This table gathers calculated elastic constant C44 and mean nearest-neighbour distance for 14 crystals that contain tin. The calculations were done in UPET 0.3.1 with PET-OMat-S. The mean atomic mass in the table is not a result of the calculations. It follows directly from the formula.

```
crystal     structure  C44 (GPa)  mean atomic mass (u)  mean nearest-neighbour distance (Å)
PtSn        NiAs type      51.29                   157                                 2.76
IrSn           P6/mmm      53.33                   155                                 2.76
In2Au2SnSb        R3m       5.52                   144                                 2.91
SnPb4Se5       I4/mmm      12.50                   134                                 3.07
CuAg2Sn       Heusler      30.97                    99                                 2.86
Co7Au2Sn3        P3m1      24.97                    97                                 2.55
Na2SnPb      P6_3/mmc       5.38                    93                                 3.17
PtSn3Se2S6       R-3m      25.75                    75                                 2.51
ZrCo6Ge5Sn      P-6m2      64.35                    71                                 2.48
Mn6GaSn         P-6m2      51.39                    65                                 2.54
VGeSnC          P-4m2      21.31                    64                                 2.23
SnC3            P-4m2     122.40                    39                                 1.81
Si3Sn2C5         P3m1     105.60                    38                                 1.96
TiMn2SnO6          R3      40.67                    37                                 2.02
```

As a rule of thumb for this table, the elastic constant C44 is lower in crystals whose mean nearest-neighbour distance is larger. Not every pair fits. IrSn has a mean nearest-neighbour distance of 2.76 Å and VGeSnC one of 2.23 Å, so the mean nearest-neighbour distance of IrSn is larger, but the elastic constant C44 of IrSn is higher: 53.33 GPa, compared with 21.31 GPa for VGeSnC. Of the crystals in the table, SnC3 has the highest elastic constant C44, at 122.40 GPa, and Na2SnPb has the lowest elastic constant C44, at 5.38 GPa. It is worth keeping in mind that such calculations cannot tell us whether each of these crystals can be made, and a few exist only on paper.